The table lists the maximum zone-centre phonon frequency without LO shift and volume per atom of 10 crystals of space group Amm2. All values were calculated with PET-OMAD-S in UPET 0.3.1.

```json
[
  {"crystal": "Ga4Sb3As", "max. phonon at Γ, no LO shift (cm⁻¹)": 229, "volume per atom (Å³)": 27.00},
  {"crystal": "ZnHg3TeSe2S", "max. phonon at Γ, no LO shift (cm⁻¹)": 232, "volume per atom (Å³)": 27.58},
  {"crystal": "Zr3Zn4W3", "max. phonon at Γ, no LO shift (cm⁻¹)": 320, "volume per atom (Å³)": 16.40},
  {"crystal": "W3TeO12", "max. phonon at Γ, no LO shift (cm⁻¹)": 1035, "volume per atom (Å³)": 14.00},
  {"crystal": "TiTaNbN3", "max. phonon at Γ, no LO shift (cm⁻¹)": 571, "volume per atom (Å³)": 10.27},
  {"crystal": "Y2GaSn2Bi", "max. phonon at Γ, no LO shift (cm⁻¹)": 182, "volume per atom (Å³)": 25.40},
  {"crystal": "AgAu2Pt3", "max. phonon at Γ, no LO shift (cm⁻¹)": 181, "volume per atom (Å³)": 15.88},
  {"crystal": "Mo3B2C", "max. phonon at Γ, no LO shift (cm⁻¹)": 1172, "volume per atom (Å³)": 10.77},
  {"crystal": "Mo2Si3Ge", "max. phonon at Γ, no LO shift (cm⁻¹)": 388, "volume per atom (Å³)": 13.65},
  {"crystal": "HfTaNb4N6", "max. phonon at Γ, no LO shift (cm⁻¹)": 650, "volume per atom (Å³)": 10.59}
]
```

On the whole, the volume per atom is smaller in crystals whose maximum zone-centre phonon frequency without LO shift is higher. The trend is not without exceptions. One exception is ZnHg3TeSe2S compared with AgAu2Pt3: ZnHg3TeSe2S has the higher maximum zone-centre phonon frequency without LO shift of the two (232 cm⁻¹ against 181 cm⁻¹), yet its volume per atom is larger (27.58 Å³ against 15.88 Å³). The volume per atom ranges from 10.27 Å³ for TiTaNbN3 to 27.58 Å³ for ZnHg3TeSe2S.

Calculations of this kind do not show whether all of these crystals can be made. Some of them exist only on paper.